This update covers 14 zinc-doped crystals that contain germanium, with the change in volume per atom and distance to the site's neighbours of each calculated with PBEsol in the unnamed code.

| crystal | crystal structure | defect | change in volume (%) | mean distance to neighbours (Å) |
|---|---|---|---|---|
| K2Ag2SiGeO6 | C2 | Zn-doped, cell of 36 atoms | -0.9 | 1.860 |
| CdGeAs2 | I-42d | Zn-doped, cell of 40 atoms | -1.0 | 2.477 |
| SiGe | zinc blende | Zn-doped, cell of 54 atoms | 0.1 | 2.401 |
| Al6Ge5 | R-3c | Zn-doped, cell of 44 atoms | -0.3 | 2.576 |
| Ni8Si3Ge | Pm | Zn-doped, cell of 24 atoms | 1.6 | 2.575 |
| VMo4Si2Ge | I4/mcm | Zn-doped, cell of 32 atoms | -0.2 | 2.597 |
| Pt2Ge | P31m | Zn-doped, cell of 54 atoms | -0.1 | 2.589 |
| Ge | P4_32_12 | Zn-doped, cell of 48 atoms | -0.4 | 2.500 |
| YPt2Ge2 | Cmme | Zn-doped, cell of 30 atoms | -0.2 | 2.535 |
| W4Si7Ge | Amm2 | Zn-doped, cell of 36 atoms | 0.3 | 2.643 |
| TiVSiGe | Pm | Zn-doped, −0.8% biaxial strain in the (010) plane, cell of 24 atoms | 0.2 | 2.719 |
| Ti2SiGe | Pmmm | Zn-doped, cell of 32 atoms | -0.2 | 2.762 |
| Ge3N4 | P6_3/m | Zn-doped, cell of 42 atoms | 1.1 | 1.928 |
| Pd2Pt2SiGe | Cm | Zn-doped, cell of 36 atoms | 0.2 | 2.516 |

We see no clear relation between the distance to the site's neighbours and the change in volume per atom in this table. Zn-doped Ti2SiGe comes out on top for distance to the site's neighbours with 2.762 Å, while Zn-doped K2Ag2SiGeO6 sits at the bottom with 1.860 Å. The distance to the site's neighbours barely separates Zn-doped Al6Ge5 from Zn-doped Ni8Si3Ge, at 2.576 Å and 2.575 Å, while the change in volume per atom does, at -0.3 % and 1.6 %.